For this table we calculated the mean nearest-neighbour distance and Fermi velocity of 18 crystals that contain iron, using r2SCAN+rVV10 as implemented in VASP. No calculation was needed for the mean atomic mass, because it is set by the formula of each crystal.

| crystal | structure | mean atomic mass (u) | mean nearest-neighbour distance (Å) | mean Fermi velocity (×10⁵ m/s) |
|---|---|---|---|---|
| FeBr2 | CdI2 type | 71.9 | 2.60 | 1.54 |
| ZnFeSe2 | P-4m2 | 69.8 | 2.49 | 2.35 |
| FeCoPBr | Pmm2 | 56.4 | 2.19 | 2.41 |
| FeCoPCl | Pmm2 | 45.3 | 2.16 | 2.45 |
| MnFe2Co | P3m1 | 56.4 | 2.38 | 2.81 |
| SrFeO2 | P4/mmm | 43.9 | 2.13 | 3.08 |
| FeNi | CsCl type | 57.3 | 2.45 | 3.18 |
| FeCoPI | Pmm2 | 68.2 | 2.23 | 3.20 |
| FeNi3 | R-3m | 58.0 | 2.47 | 3.43 |
| FePd | CsCl type | 81.1 | 2.62 | 3.48 |
| FeCo2Ni | C2/m | 58.1 | 2.46 | 3.49 |
| FeNi2Pt | Pmmm | 92.1 | 2.51 | 3.53 |
| FeNi3 | Cu3Au type | 58.0 | 2.48 | 3.66 |
| FePd3 | Cu3Au type | 93.8 | 2.72 | 3.69 |
| Fe2CoPd | P3m1 | 69.3 | 2.51 | 3.79 |
| FePd2Pt | Pmmm | 115.9 | 2.69 | 3.88 |
| MnFePd2 | I-4m2 | 80.9 | 2.63 | 4.63 |
| FeNi | P4/mmm | 57.3 | 2.50 | 5.37 |

Crystals with a larger mean nearest-neighbour distance tend to have a higher mean atomic mass as well, though not in every case. One exception is FeNi (P4/mmm). Its mean nearest-neighbour distance is larger than that of FeCoPI (2.50 Å against 2.23 Å), yet its mean atomic mass is lower (57.3 u against 68.2 u). Take FeCoPCl 2.16 Å, FeCoPBr 2.19 Å, FeCoPI 2.23 Å: a single element moves down its group from one entry to the next, and the mean nearest-neighbour distance goes up every time. Of all entries, SrFeO2 has the smallest mean nearest-neighbour distance and FePd3 the largest, at 2.13 Å and 2.72 Å respectively.